For 10 point defects in crystals that contain sulfur, the maximum shift of a host atom and defect formation energy are given in the following table. The values were obtained from calculations with PBE+D3(BJ) in VASP 6.6.1.

```
crystal	crystal structure	defect	max. shift of a host atom (Å)	defect formation energy (eV)
TaMoTe2S2	P-6m2	O interstitial, cell of 25 atoms	0.71	-0.5
Sn4Se3S5	Pm	Se vacancy (site 2 of 3), cell of 23 atoms	0.64	1.3
Sn2Se3S	Pm	Sn-on-Se antisite (site 2 of 3), cell of 24 atoms	0.61	1.0
ZrTiS4	P-3m1	S interstitial, cell of 25 atoms	0.39	1.5
WMoSe2S2	P-6m2	F interstitial, cell of 25 atoms	0.20	0.9
Pt3TeSe2S3	Cm	S-on-Pt antisite (next to 3 S, 1 Se and 2 Te), cell of 27 atoms	0.16	1.7
PtSnSe2S2	P3m1	Sn-on-S antisite (site 1 of 2), cell of 24 atoms	0.15	1.7
Pt3Se5S	P3m1	Pt-on-S antisite, cell of 36 atoms	0.12	1.0
Ga3InSe3S	P3m1	In-on-S antisite, cell of 32 atoms	0.10	3.0
ZrHf3S8	C2/m	S vacancy (site 3 of 4), cell of 23 atoms	0.06	4.3
```

As a rule, crystals with a larger maximum shift of a host atom are seen to have a lower defect formation energy, although there are exceptions. Not all crystals follow the trend, as the Se vacancy in Sn4Se3S5 and the F interstitial in WMoSe2S2 show. The maximum shift of a host atom is larger for the Se vacancy in Sn4Se3S5 (0.64 Å versus 0.20 Å), but the defect formation energy of the Se vacancy in Sn4Se3S5, 1.3 eV, is higher than that of the F interstitial in WMoSe2S2, 0.9 eV. Of all crystals in the table, the S vacancy in ZrHf3S8 has the highest defect formation energy, 4.3 eV, while the O interstitial in TaMoTe2S2 has the lowest defect formation energy, −0.5 eV.

Neutral defects are assumed, and the defect energies are calculated for atoms exchanged with the pure elements.